### Films with (100) faces and their surface energy and mean nearest-neighbour distance

For 11 films with (100) faces we compute the surface energy and mean nearest-neighbour distance with PBEsol, using Quantum ESPRESSO, and collect the results in the table below.

| crystal | crystal structure | film | surface energy (J/m²) | mean nearest-neighbour distance (Å) |
|---|---|---|---|---|
| GeO2(100) | P4_12_12 | 7.5 Å | 0.4 | 1.75 |
| NbAl3(100) | I4/mmm | 9.6 Å | 2.2 | 2.69 |
| Rb2S3(100) | Cmc2_1 | 14.7 Å | 0.2 | 2.55 |
| TiMoN(100) | I-4m2 | 6.3 Å | 2.1 | 2.02 |
| IrWO4(100) | P-42_1m | 9.2 Å | 1.3 | 1.90 |
| ScNbO4(100) | Pmn2_1 | 8.5 Å | 1.2 | 1.89 |
| Cd4HgTe5(100) | Imm2 | 4.6 Å | 0.2 | 2.75 |
| Zr3Cu2Rh(100) | Cmmm | 9.1 Å | 1.7 | 2.68 |
| Al3GaInAs5(100) | Imm2 | 6.1 Å | 0.8 | 2.48 |
| NiPtGe2(100) | Pmn2_1 | 7.2 Å | 1.5 | 2.38 |
| TaNbN2(100) | Imm2 | 5.8 Å | 3.5 | 2.06 |

Cd4HgTe5(100) shows the largest mean nearest-neighbour distance in the table (2.75 Å), while GeO2(100) shows the smallest (1.75 Å). We find no clear connection between the surface energy and the mean nearest-neighbour distance of these crystals.